We ran WC calculations in PySCF on 12 crystals that contain aluminium, and what you see in the table are the resulting band gap and effective hole mass. One thing to keep in mind: the structures were relaxed beforehand with a different method, PBEsol. You get the mean atomic mass straight from the formula, so it isn't a calculated result.

```
crystal   structure  band gap (eV)  hole mass (mₑ)  mean atomic mass (u)
AlBN2          P3m1            4.1            0.82                 16.45
GaAl3N4       P-43m            3.3            0.95                 25.84
Sc3AlN4       P-43m            2.4            1.91                 27.23
Ga3AlN4       P-43m            2.3            0.45                 36.52
YAl2GaN4      P-42m            1.8            1.55                 33.58
Al4As3P       P-43m            1.4            0.26                 45.46
Al2AsP          R3m            1.3            0.27                 39.96
Al4AsP3       P-43m            1.2            0.31                 34.47
AlInB2N4       P3m1            0.9            0.85                 27.43
Al2SbAs       P-4m2            0.6            0.18                 62.66
InAlSb2        P3m1            0.5            0.09                 96.33
Al3Sb2As       P3m1            0.4            0.18                 66.56
```

For effective hole mass, the two ends are Sc3AlN4 at 1.91 mₑ and InAlSb2 at 0.09 mₑ. There's a tendency here in the other direction. Where the effective hole mass is larger, the mean atomic mass is usually lower.

If you compare YAl2GaN4 with AlBN2, it goes against the trend. YAl2GaN4 has the larger effective hole mass (1.55 mₑ against 0.82 mₑ), and still its mean atomic mass (33.58 u) is higher than that of AlBN2 (16.45 u). Take the 6 crystals that contain nitrogen. Their mean effective hole mass is 1.09 mₑ. For the remaining crystals it's 0.21 mₑ.